# Minimum direct gaps for a set of crystals of space group Amm2

This section reports minimum direct gaps of 13 crystals of space group Amm2, computed with PBE0@PBE in GPAW. Structures were taken from a prior relaxation with PBEsol. Unlike the other columns, the mean atomic mass is obtained from the formula and not computed.

```
crystal      mean atomic mass (u)  minimum direct gap (eV)
MgCdS2O8                     27.4                      7.1
Li4TaAlO6                    27.6                      6.3
Li2TaNbO6                    38.4                      6.2
LiNbO3                       29.6                      5.9
BaSi2PbO6                    49.7                      5.4
Na3TaNb2O9                   38.6                      5.1
MgZn3O4                      35.6                      3.9
GaInB2N4                     32.8                      3.8
Mg7HgTe2Se6                  68.7                      3.0
Al4As3P                      45.5                      2.7
Zr3HfS8                      59.1                      2.6
CsPbI3                      144.2                      2.6
TaPb2SbO6                    81.3                      2.3
```

There is a tendency for the minimum direct gap to be smaller in crystals whose mean atomic mass is higher, with some exceptions. BaSi2PbO6 and GaInB2N4 do not follow this tendency. BaSi2PbO6 has the higher mean atomic mass (49.7 u against 32.8 u), but its minimum direct gap (5.4 eV) is larger than that of GaInB2N4 (3.8 eV). MgCdS2O8 has the largest minimum direct gap in this set (7.1 eV). The smallest value is that of TaPb2SbO6 (2.3 eV). For the 8 crystals in the table that contain oxygen, the minimum direct gap averages 5.3 eV. The remaining crystals average 2.9 eV.